Covered here: 10 single layers, each with its band gap, electron affinity and ionisation energy as calculated by PBE in ABINIT 10.8.3. Prior to these calculations, PBEsol was used to relax the structures.

```json
[
  {"crystal": "AuBr", "band gap (eV)": 0.31, "electron affinity (eV)": 5.519, "ionisation energy (eV)": 5.828},
  {"crystal": "AlBSb2", "band gap (eV)": 0.67, "electron affinity (eV)": 4.128, "ionisation energy (eV)": 4.797},
  {"crystal": "WMoSe4", "band gap (eV)": 1.54, "electron affinity (eV)": 3.614, "ionisation energy (eV)": 5.157},
  {"crystal": "CuBr", "band gap (eV)": 1.62, "electron affinity (eV)": 3.525, "ionisation energy (eV)": 5.140},
  {"crystal": "InSe", "band gap (eV)": 1.77, "electron affinity (eV)": 3.627, "ionisation energy (eV)": 5.396},
  {"crystal": "AgBr", "band gap (eV)": 1.84, "electron affinity (eV)": 4.461, "ionisation energy (eV)": 6.299},
  {"crystal": "BiSbI6", "band gap (eV)": 2.34, "electron affinity (eV)": 3.829, "ionisation energy (eV)": 6.170},
  {"crystal": "KBiCl4", "band gap (eV)": 2.76, "electron affinity (eV)": 4.655, "ionisation energy (eV)": 7.411},
  {"crystal": "BiSbCl6", "band gap (eV)": 2.88, "electron affinity (eV)": 4.249, "ionisation energy (eV)": 7.129},
  {"crystal": "MgCdCl4", "band gap (eV)": 4.32, "electron affinity (eV)": 3.564, "ionisation energy (eV)": 7.881}
]
```

At 4.32 eV, the band gap of MgCdCl4 is the largest listed. AuBr sits at the other end with 0.31 eV. In general, a larger band gap goes with a higher ionisation energy in this table. CuBr and AuBr run against this tendency: CuBr has the larger band gap of the two (1.62 eV against 0.31 eV), yet its ionisation energy is lower (5.140 eV against 5.828 eV). Mean band gap: 3.32 eV for the 3 crystals that contain chlorine, 1.44 eV for the others.